## Computed band gap and formation energy for crystals that contain germanium

This report covers 10 crystals that contain germanium. Their band gap and formation energy were obtained from PBE+D3 calculations carried out in GPAW 26.7.0 and are given in the following table.

| crystal | structure | band gap (eV) | formation energy (eV/atom) |
|---|---|---|---|
| ZnGeN2 | R3m | 0.000 | -0.067 |
| SiGeSn2 | P-4m2 | 0.000 | 0.090 |
| GeSeS | C2/m | 0.000 | -0.226 |
| MgGeN2 | R3m | 0.148 | -0.439 |
| CsGeI3 | cubic perovskite | 0.583 | -1.145 |
| GeO2 | rutile | 1.263 | -1.686 |
| GeO2 | I4_1/amd | 2.100 | -1.618 |
| Li2ZnGe2O6 | P2 | 2.749 | -1.738 |
| GeO2 | P6_222 | 2.903 | -1.519 |
| Li2ZnSiGeO6 | P2 | 3.416 | -2.044 |

The table shows a tendency for the formation energy to decrease as the band gap increases, though not without exceptions. The comparison of GeO2 (P6_222) with GeO2 (rutile) runs against this tendency. Although the band gap of GeO2 (P6_222) is larger, at 2.903 eV compared with 1.263 eV, its formation energy of -1.519 eV/atom is higher than the -1.686 eV/atom of GeO2 (rutile). Of the crystals in the table, SiGeSn2 has the highest formation energy, at 0.090 eV/atom, and Li2ZnSiGeO6 the lowest, at -2.044 eV/atom. The 5 crystals that contain oxygen have a mean formation energy of -1.721 eV/atom, compared with -0.357 eV/atom for the others.